### Mean nearest-neighbour distance, formation energy and band gap calculated for crystals that contain tin

Listed below are 12 crystals that contain tin together with their mean nearest-neighbour distance, formation energy and band gap. Each value comes from a calculation with r2SCAN in VASP 6.6.1.

```
crystal      structure  mean nearest-neighbour distance (Å)  formation energy (eV/atom)  band gap (eV)
ZnSnN2          Pna2_1                               2.0510                      −0.122            0.5
Zr3SnPb2O9      P4/mmm                               2.2494                      −2.646            2.5
SiSn         CsCl type                               3.0104                       0.673            0.0
TiSn3S8           R-3m                               2.5112                      −0.701            0.9
HfSnO4          I4_1md                               2.0664                      −2.870            3.0
Si4Ge3Sn5         P3m1                               2.5220                       0.161            0.0
ZnBeSn2As4         I-4                               2.3919                      −0.257            0.8
In4Au3Sn2         P3m1                               2.8580                      −0.230            0.0
SnPb3Te2Se2       C2/m                               3.1087                      −0.512            0.6
Zn2SnO3           P3m1                               2.0204                      −1.352            0.0
SnTe2            Fd-3m                               2.9677                      −0.125            0.0
K2SnI6          P2_1/c                               3.0429                      −1.150            1.2
```

The band gap and the formation energy mostly move in opposite directions. A crystal with a larger band gap usually has a lower formation energy. One exception: ZnBeSn2As4 has a larger band gap than Zn2SnO3 (0.8 eV against 0.0 eV), while the formation energy of ZnBeSn2As4 is higher (−0.257 eV/atom against −1.352 eV/atom). Of the crystals in the table, 3 contain oxygen. Their mean band gap is 1.8 eV, while the remaining crystals average 0.4 eV.